Calculated mean nearest-neighbour distance and formation energy of crystals of four elements

This table gives calculated mean nearest-neighbour distance and formation energy for 12 crystals of four elements. The method is r2SCAN, and the program is VASP 6.6.1.

| crystal | structure | mean nearest-neighbour distance (Å) | formation energy (eV/atom) |
|---|---|---|---|
| MgSnB2O6 | R-3 | 1.521 | -2.550 |
| LiNbSO | C2/m | 2.189 | -1.924 |
| MoSnPbO6 | P312 | 2.011 | -1.855 |
| Rb2Li2Br2O | I4/mmm | 2.592 | -1.723 |
| MgAlGaS4 | R3m | 2.334 | -1.084 |
| MgPbTeSe | R3m | 2.937 | -0.860 |
| TiFeCu2Se4 | I-42m | 2.418 | -0.579 |
| Mg3Zn3Ga4N8 | C2 | 1.981 | -0.441 |
| Ga2InSb2As | Cm | 2.569 | -0.268 |
| Be2GeSnAs4 | I-4 | 2.330 | -0.244 |
| Mg2Co3Ni3C2 | P4mm | 2.021 | -0.055 |
| Si3Ge4Sn2C | Imm2 | 2.361 | 0.287 |

Si3Ge4Sn2C has the highest formation energy in the table, 0.287 eV/atom, and MgSnB2O6 has the lowest, at -2.550 eV/atom. In this table, the formation energy and the mean nearest-neighbour distance show no clear relation. The 4 crystals that contain oxygen have a mean formation energy of -2.013 eV/atom, the others one of -0.406 eV/atom.